Crystals of space group P-6m2 that contain tin: transverse speed of sound and elastic constant C33

This table covers 9 crystals of space group P-6m2 that contain tin. Their transverse speed of sound and elastic constant C33 were calculated with MACE-MPA-0 using MACE.

| crystal | transverse speed of sound (km/s) | C33 (GPa) |
|---|---|---|
| Sc3Mn3Sn2 | 1.97 | 89.3 |
| Au2SnBi | 1.01 | 88.8 |
| Ta3Mn3Sn2 | 1.73 | 167.2 |
| Ni3Cu3Sn2 | 2.32 | 224.6 |
| Co4GeSn | 2.08 | 315.3 |
| InCu6Sn | 1.97 | 172.2 |
| InAg6Sn | 1.43 | 93.2 |
| AgSn3 | 0.68 | 59.9 |
| InAu6Sn | 0.79 | 88.6 |

The transverse speed of sound ranges from 0.68 km/s for AgSn3 to 2.32 km/s for Ni3Cu3Sn2. A higher elastic constant C33 goes, on the whole, with a higher transverse speed of sound. Compared with Sc3Mn3Sn2, Ta3Mn3Sn2 has a higher elastic constant C33, 167.2 GPa against 89.3 GPa. Even so, its transverse speed of sound of 1.73 km/s is lower than that of Sc3Mn3Sn2, 1.97 km/s.